## Computed values for crystals of space group P3m1: densities of states near the Fermi level

For 9 crystals of space group P3m1, the densities of states near the Fermi level listed in the table are results of calculations carried out with FLEUR MaX-R8.1 at the PBE level. The mean atomic mass is listed for reference. It was not computed. It is fixed by the formula.

| crystal | mean atomic mass (u) | DOS within 0.2 eV of the Fermi level (states/eV per atom) |
|---|---|---|
| TiCu | 55.71 | 1.100 |
| NbVN2 | 42.97 | 0.558 |
| HfVWC3 | 74.88 | 0.468 |
| TiNbW3N5 | 76.23 | 0.457 |
| InCu | 89.18 | 0.387 |
| GaCu | 66.63 | 0.333 |
| AlCu | 45.26 | 0.324 |
| Hf2TiC2N | 73.81 | 0.218 |
| AlGa2SbN2 | 52.70 | 0.186 |

Start with the extremes. TiCu has the highest density of states near the Fermi level in the table, at 1.100 states/eV per atom. AlGa2SbN2 has the lowest, at 0.186 states/eV per atom. Look at the mean atomic mass and density of states near the Fermi level columns side by side. No clear trend appears in this set. Now follow one group of the periodic table: AlCu 0.324 states/eV per atom, GaCu 0.333 states/eV per atom, InCu 0.387 states/eV per atom. Only one element changes, moving down the group. The density of states near the Fermi level rises at each step.